# Crystals of space group Imma: Poisson's ratio and volume per atom

UPET was used with PET-MAD-S 1.6+D3(BJ) for all entries. The table holds Poisson's ratio and volume per atom. It covers 10 crystals of space group Imma.

| crystal | Poisson's ratio | volume per atom (Å³) |
|---|---|---|
| ZnCdSiS4 | 0.360 | 19.10 |
| ZnCdGeS4 | 0.355 | 19.87 |
| LiBiI4 | 0.262 | 36.99 |
| HfSnS4 | 0.240 | 22.89 |
| ZrHfSi2S2 | 0.225 | 16.56 |
| LiMoBiO6 | 0.214 | 15.67 |
| LiWAsO6 | 0.211 | 13.14 |
| LiWBiO6 | 0.211 | 15.71 |
| LiBiTeO6 | 0.210 | 15.45 |
| Si2SnN4 | 0.197 | 9.76 |

Compare the volume per atom with the Poisson's ratio. Crystals with a larger volume per atom mostly have a higher Poisson's ratio too. This is a tendency, not a rule. An exception is LiBiI4 compared with ZnCdSiS4. Its volume per atom is larger: 36.99 Å³ versus 19.10 Å³. Its Poisson's ratio is lower: 0.262 versus 0.360.

The top value of the Poisson's ratio belongs to ZnCdSiS4: 0.360. The bottom value belongs to Si2SnN4: 0.197. 4 of the crystals contain sulfur. Their mean Poisson's ratio is 0.295. For the others it is 0.217.